### Crystals of space group P-43m: calculated electronic permittivity, effective hole mass, density and formation energy

Consider the 6 crystals of space group P-43m in the table below, whose electronic permittivity, effective hole mass, density and formation energy have been obtained from r2SCAN calculations run in the unnamed code.

```
crystal     electronic relative permittivity  hole mass (mₑ)  density (g/cm³)  formation energy (eV/atom)
TaCu3Se4                               6.580           0.649            6.274                     -0.5988
Be4Se3O                                5.487           0.473            4.248                     -1.1646
Cd4H5F3                                5.311           0.494            5.955                     -0.6288
Ag4BrCl3                               3.640           0.849            4.630                     -0.5722
Cs3KNa4Se4                             3.490           1.948            3.051                     -1.1103
CsK3Na4Se4                             3.398           3.376            2.655                     -1.1796
```

As a rule, though not without exceptions, a higher formation energy goes together with a higher density in this table. Ag4BrCl3 and TaCu3Se4 go against this tendency. Ag4BrCl3 has the higher formation energy (-0.5722 eV/atom against -0.5988 eV/atom), yet its density is lower: 4.630 g/cm³ against 6.274 g/cm³.